## The volume per atom, density and effective electron mass of crystals that contain arsenic

For 11 crystals that contain arsenic, the table gives the volume per atom, density and effective electron mass. The values come from calculations with rev-vdW-DF2, carried out in VASP 6.6.1.

| crystal | structure | volume per atom (Å³) | density (g/cm³) | electron mass (mₑ) |
|---|---|---|---|---|
| SrPbAsI | R3m | 34.5 | 6.0 | 0.367 |
| Ge2BiAsTe5 | P3m1 | 29.4 | 6.7 | 0.102 |
| AsSI | Pnma | 27.1 | 4.8 | 0.243 |
| YbGeAsCl | R3m | 25.2 | 5.9 | 0.181 |
| Ge3SnAsS2Cl | Pm | 23.6 | 4.5 | 0.394 |
| BAs | P3m1 | 18.3 | 3.9 | 0.333 |
| KAsO2 | R-3m | 14.4 | 4.2 | 0.373 |
| Pb3AsPO8 | R3m | 14.1 | 7.7 | 0.611 |
| Al4B4AsN7 | Pmm2 | 12.6 | 2.7 | 1.435 |
| Al3B3AsN5 | Amm2 | 11.8 | 3.0 | 0.404 |
| AlB3AsN3 | Imm2 | 11.8 | 3.1 | 0.572 |

Crystals with a larger volume per atom tend to have a higher density as well. Compare AsSI with Pb3AsPO8. The volume per atom is 27.1 Å³ for AsSI and 14.1 Å³ for Pb3AsPO8. The density, however, is 4.8 g/cm³ for AsSI and 7.7 g/cm³ for Pb3AsPO8, so it is lower for AsSI. Density is set by the mean atomic mass and the volume per atom alone. It is their quotient. In units of u and Å³, a factor of 1.6605 yields the density in g/cm³. For the 3 crystals that contain aluminium, the mean density is 2.9 g/cm³. It is 5.5 g/cm³ for all other crystals. At 7.7 g/cm³, the density of Pb3AsPO8 is the highest in the table. At the other end stands Al4B4AsN7, with 2.7 g/cm³.